This table records the product of resistivity and mean free path and Young's modulus calculated for 9 crystals with the fcc structure. The unnamed code was used with r2SCAN throughout.

| crystal | resistivity × mean free path (×10⁻¹⁶ Ω m²) | Young's modulus (GPa) |
|---|---|---|
| Ir | 3.7 | 598.48 |
| Rh | 3.2 | 416.44 |
| Ca | 12.7 | 23.04 |
| Zr | 6.2 | 90.31 |
| Hf | 6.8 | 129.51 |
| Re | 4.7 | 517.17 |
| Li | 9.6 | 14.25 |
| Ti | 5.9 | 105.03 |
| Cu | 6.6 | 154.51 |

The highest Young's modulus in the table, 598.48 GPa, was found for Ir. The lowest, 14.25 GPa, was found for Li. In most cases, a higher Young's modulus went with a smaller product of resistivity and mean free path. One counterexample was Hf, whose Young's modulus of 129.51 GPa was higher than that of Zr, at 90.31 GPa. Its product of resistivity and mean free path, 6.8 ×10⁻¹⁶ Ω m², was nevertheless larger than the 6.2 ×10⁻¹⁶ Ω m² found for Zr.